### Calculated maximum atomic spin moment and gap between filled and empty levels of point defects in crystals that contain germanium

For 8 point defects in crystals that contain germanium, the maximum atomic spin moment and gap between filled and empty levels given below were calculated with PBE+D3 using SIESTA. All structures had been relaxed with PBE prior to the calculations reported here.

| crystal | crystal structure | defect | max. spin moment of an atom (μB) | gap between filled and empty levels (eV) |
|---|---|---|---|---|
| Mg4SiGeO8 | P3m1 | 12.5% Ag | 0.445 | 0.00 |
| Ge2SiN4 | I-42d | Bi-doped, cell of 28 atoms | 0.179 | 0.00 |
| SiGeS4 | I-4 | B-doped, cell of 30 atoms | 0.153 | 0.00 |
| Mg2GeSnO6 | R3 | Mg vacancy (site 1 of 2), cell of 39 atoms | 0.332 | 0.03 |
| Si5GeN8 | Pm | C-doped, cell of 28 atoms | 0.552 | 0.44 |
| NaLiSi2Ge2N6 | Cm | 16.7% C | 0.726 | 0.59 |
| MgGe2O5 | Pc | N-doped, cell of 32 atoms | 0.808 | 0.88 |
| SiGeO4 | C2 | 4.17% N | 0.684 | 1.20 |

N-doped MgGe2O5 shows the largest maximum atomic spin moment in the table (0.808 μB), while B-doped SiGeS4 shows the smallest maximum atomic spin moment (0.153 μB). In most pairs of crystals, the one whose gap between filled and empty levels is larger also has the larger maximum atomic spin moment. One departure from the trend concerns the Mg vacancy in Mg2GeSnO6 and Mg4SiGeO8 with 12.5% Ag. The gap between filled and empty levels is 0.03 eV for the Mg vacancy in Mg2GeSnO6 and 0.00 eV for Mg4SiGeO8 with 12.5% Ag, while the maximum atomic spin moment is 0.332 μB and 0.445 μB respectively, so the maximum atomic spin moment of the Mg vacancy in Mg2GeSnO6 is smaller.